The following table covers 12 crystals of two elements. Their volume per atom, Debye temperature and bulk modulus are not measured values but results of r2SCAN calculations that I carried out with the unnamed code.

| crystal | structure | volume per atom (Å³) | elastic Debye temperature (K) | bulk modulus (GPa) |
|---|---|---|---|---|
| GeC | wurtzite | 11.90 | 756.1 | 190 |
| Fe3O4 | Fd-3m | 10.78 | 527.3 | 199 |
| Rh3Mo | Cu3Au type | 14.04 | 502.3 | 294 |
| AlW3 | Pm-3n | 15.36 | 419.5 | 268 |
| NiCu | P4/mmm | 10.87 | 411.7 | 198 |
| Ga2S3 | R-3c | 18.18 | 351.8 | 97 |
| BaAl2 | cubic Laves | 25.67 | 313.6 | 44 |
| LaGa3 | Cu3Au type | 22.02 | 271.2 | 64 |
| ThSb2 | P4/nmm | 29.80 | 212.4 | 77 |
| PdSe | P4_2/mmc | 21.87 | 169.1 | 90 |
| SrHg | CsCl type | 31.22 | 162.7 | 33 |
| InBi | zinc blende | 38.55 | 150.8 | 36 |

The bulk modulus is highest for Rh3Mo and lowest for SrHg, with values of 294 GPa and 33 GPa. The table shows a general trend of lower bulk moduli in crystals with larger volumes per atom. The tendency does not hold for Rh3Mo and Fe3O4. The volume per atom is 14.04 Å³ for Rh3Mo and 10.78 Å³ for Fe3O4, so it is larger for Rh3Mo, whereas the bulk modulus of Rh3Mo (294 GPa) is higher than that of Fe3O4 (199 GPa). AlW3 and GeC form another exception. In my results the volume per atom of AlW3 is 15.36 Å³ and that of GeC is 11.90 Å³, making it the larger volume per atom of the two. The bulk modulus of AlW3, however, is 268 GPa, which is higher than the 190 GPa found for GeC.